Calculated density of states near the Fermi level and maximum shift of a host atom of point defects in crystals that contain scandium

Listed below are 13 point defects in crystals that contain scandium with their density of states near the Fermi level and maximum shift of a host atom. The values were calculated in VASP at the PBE level.

| crystal | crystal structure | defect | DOS within 0.4 eV of the Fermi level (states/eV per atom) | max. shift of a host atom (Å) |
|---|---|---|---|---|
| ScTiN2 | Pmmn | Ti vacancy, cell of 31 atoms | 0.200 | 0.15 |
| ScTi3N4 | Pm-3m | N interstitial, cell of 33 atoms | 0.353 | 0.65 |
| LuScBiSb | R3m | Li interstitial, cell of 29 atoms | 0.210 | 0.19 |
| Sc2CO | P-6m2 | Li interstitial, cell of 33 atoms | 0.111 | 0.13 |
| ScTaC2 | R-3m | Ta-on-Sc antisite, cell of 28 atoms | 0.180 | 0.06 |
| ScS | rock salt | C interstitial, cell of 33 atoms | 0.487 | 0.92 |
| Sc2Pt3Si2 | Pbam | Pt-on-Si antisite, cell of 28 atoms | 0.367 | 0.40 |
| ScN | rock salt | Sc vacancy, cell of 31 atoms | 0.261 | 0.13 |
| Sc2PBr3 | P4/mmm | Br interstitial, cell of 25 atoms | 0.242 | 0.73 |
| Ba6NaSc | P-6m2 | Sc interstitial, cell of 25 atoms | 1.828 | 0.96 |
| Sc3AlC | Pm-3m | Al-on-C antisite, cell of 40 atoms | 0.500 | 0.18 |
| ScVSi2S2 | P4mm | V vacancy, cell of 23 atoms | 0.356 | 0.12 |
| ScAu3 | P6_3/mmc | Sc interstitial, cell of 25 atoms | 0.512 | 3.81 |

Of the crystals in the table, the Sc interstitial in Ba6NaSc had the highest density of states near the Fermi level, at 1.828 states/eV per atom, and the Li interstitial in Sc2CO the lowest, at 0.111 states/eV per atom. In most cases, a larger maximum shift of a host atom went with a higher density of states near the Fermi level. One counterexample was the Li interstitial in LuScBiSb, whose maximum shift of a host atom of 0.19 Å was larger than that of the V vacancy in ScVSi2S2, at 0.12 Å. Its density of states near the Fermi level, 0.210 states/eV per atom, was nevertheless lower than the 0.356 states/eV per atom found for the V vacancy in ScVSi2S2.